The table below lists the electron affinity and ionisation energy of 7 films with (11-20) faces, calculated with PBE+D3(BJ) in GPAW. The crystal structures used in these calculations had previously been relaxed with PBE.

```
crystal         crystal structure    film  electron affinity (eV)  ionisation energy (eV)
Li4IN(11-20)                 R-3m   7.7 Å                    1.85                     3.7
CuCl(11-20)              wurtzite   7.7 Å                    3.05                     4.3
GaInSbP(11-20)               P3m1   4.3 Å                    3.61                     5.1
Mg3Bi2(11-20)               P-3m1   9.4 Å                    3.99                     4.1
GaBAs2(11-20)                 R3m  11.2 Å                    4.24                     4.6
InCuO2(11-20)                P3m1   5.2 Å                    4.57                     4.6
ZnCdO2(11-20)                 R3m   5.1 Å                    4.58                     5.7
```

- The data suggest a general tendency: where the electron affinity is larger, the ionisation energy is usually higher too.
- GaBAs2(11-20) and GaInSbP(11-20) go against this tendency. GaBAs2(11-20) has the larger electron affinity of the two (4.24 eV against 3.61 eV). Yet its ionisation energy is lower: 4.6 eV against 5.1 eV.
- With electron affinity values of 4.57 eV and 4.58 eV, InCuO2(11-20) and ZnCdO2(11-20) are almost indistinguishable in this respect, whereas their ionisation energy values, 4.6 eV and 5.7 eV, are clearly distinct.